### Calculated density of states near the Fermi level, volume per atom and Fermi velocity of crystals that contain nitrogen

Below are calculated density of states near the Fermi level, volume per atom and Fermi velocity for 14 crystals that contain nitrogen. The values come from RPBE calculations run in VASP.

| crystal | structure | DOS within 0.2 eV of the Fermi level (states/eV per atom) | volume per atom (Å³) | mean Fermi velocity (×10⁵ m/s) |
|---|---|---|---|---|
| CdGeBiN | P3m1 | 0.2 | 25.4 | 3.195 |
| Y2CN | R-3m | 0.7 | 15.9 | 3.605 |
| Hf2PN | R-3m | 0.2 | 15.0 | 4.131 |
| In2CN | R-3m | 0.4 | 13.9 | 4.810 |
| Ti2PN | R-3m | 0.4 | 12.6 | 2.778 |
| W2N | CdI2 type | 0.7 | 12.5 | 4.514 |
| TiMoN | R3m | 0.6 | 12.5 | 3.598 |
| TiWN | P3m1 | 0.4 | 12.5 | 5.141 |
| ZrHfN2 | P-6m2 | 0.3 | 12.1 | 5.609 |
| HfNbN2 | P-6m2 | 0.4 | 11.5 | 4.371 |
| TaWN2 | Pmm2 | 0.4 | 10.7 | 4.941 |
| TaMoN2 | Pmm2 | 0.4 | 10.7 | 4.235 |
| VWCN | R3m | 0.5 | 10.1 | 4.394 |
| TaCrN2 | Pmm2 | 0.5 | 9.8 | 2.464 |

ZrHfN2 marks the upper end of the Fermi velocity range with 5.609 ×10⁵ m/s, and TaCrN2 the lower end with 2.464 ×10⁵ m/s. Volume per atom and Fermi velocity show no consistent trend with respect to each other here. Ti2PN and TiWN are close in volume per atom, at 12.6 Å³ and 12.5 Å³, yet their Fermi velocity differs markedly, 2.778 ×10⁵ m/s for Ti2PN and 5.141 ×10⁵ m/s for TiWN.